# Table of surface energy, mean nearest-neighbour distance, ionisation energy and electron affinity for films with (110) faces

The following table gives surface energy, mean nearest-neighbour distance, ionisation energy and electron affinity for 12 films with (110) faces. The values were obtained with PBE, as implemented in VASP.

| crystal | crystal structure | film | surface energy (J/m²) | mean nearest-neighbour distance (Å) | ionisation energy (eV) | electron affinity (eV) |
|---|---|---|---|---|---|---|
| LiBO2(110) | I-42d | 7.4 Å | 0.72 | 1.554 | 6.480 | 1.0 |
| GdVO4(110) | I4_1/amd | 10.3 Å | 0.67 | 1.823 | 7.394 | 4.7 |
| TaAlO4(110) | C2/m | 10.9 Å | 0.86 | 1.855 | 6.973 | 3.2 |
| GaCuS2(110) | I-42d | 3.8 Å | 0.31 | 2.233 | 5.754 | 3.6 |
| ZnS(110) | zinc blende | 3.9 Å | 0.31 | 2.266 | 6.131 | 3.3 |
| SnS2(110) | Pa-3 | 4.5 Å | -0.12 | 2.317 | 6.097 | 4.4 |
| TiNiSi(110) | half-Heusler | 7.9 Å | 2.34 | 2.339 | 4.077 | 4.0 |
| AlP(110) | zinc blende | 17.4 Å | 0.89 | 2.365 | 5.706 | 4.5 |
| TiCoSb(110) | half-Heusler | 8.3 Å | 1.72 | 2.420 | 4.313 | 4.1 |
| ZnTe(110) | zinc blende | 6.6 Å | 0.26 | 2.628 | 5.254 | 3.6 |
| InAs(110) | zinc blende | 17.5 Å | 0.45 | 2.666 | 4.832 | 4.5 |
| KTlI2(110) | P4/mmm | 6.1 Å | 0.08 | 3.497 | 5.327 | 2.6 |

In this table, the ionisation energy and the surface energy show no clear relation. In this set, SnS2(110) has the lowest surface energy, -0.12 J/m², and TiNiSi(110) the highest, 2.34 J/m². Crystals that contain sulfur, 3 in this table, reach a mean surface energy of 0.17 J/m². The remaining crystals have a mean of 0.89 J/m².